Computed defect formation energy and density of states near the Fermi level across hydrogen interstitials in crystals that contain carbon

Calculated defect formation energy and density of states near the Fermi level are given for 14 hydrogen interstitials in crystals that contain carbon, using PBEsol as implemented in Quantum ESPRESSO.

| crystal | crystal structure | defect | defect formation energy (eV) | DOS within 0.4 eV of the Fermi level (states/eV per atom) |
|---|---|---|---|---|
| TaNbC2 | R-3m | H interstitial, cell of 29 atoms | 1.6 | 0.31 |
| TiNbCN | R3m | H interstitial, cell of 29 atoms | 1.5 | 0.34 |
| TiVCN | R3m | H interstitial, cell of 29 atoms | 1.5 | 0.42 |
| Ti3CN2 | P-3m1 | H interstitial, cell of 49 atoms | 1.4 | 0.34 |
| HfTiCN | P4/mmm | H interstitial, cell of 33 atoms | 1.3 | 0.30 |
| Hf3C2N | Immm | H interstitial, cell of 31 atoms | 1.3 | 0.20 |
| Zr3CN2 | P-3m1 | H interstitial, cell of 25 atoms | 1.1 | 0.28 |
| ZrNb3C2N2 | P3m1 | H interstitial, cell of 33 atoms | 0.8 | 0.35 |
| ZrHfCN | P3m1 | H interstitial, cell of 37 atoms | 0.4 | 0.29 |
| SiGe2C | Pmn2_1 | H interstitial, cell of 33 atoms | 0.2 | 0.25 |
| Ge3C | P3m1 | H interstitial, cell of 37 atoms | −0.1 | 0.21 |
| TaMoC2 | P-6m2 | H interstitial, cell of 37 atoms | −0.3 | 0.47 |
| Al3InC3 | P-6m2 | H interstitial, cell of 29 atoms | −0.5 | 0.20 |
| Ti2C | Fd-3m | H interstitial, cell of 25 atoms | −1.2 | 0.50 |

No clear relation between density of states near the Fermi level and defect formation energy is apparent in this table. Crystals that contain nitrogen (8 in total) have a mean defect formation energy of 1.2 eV, against 0.0 eV for the others. The defects considered are neutral. Their energies are given for atoms exchanged with the pure elements.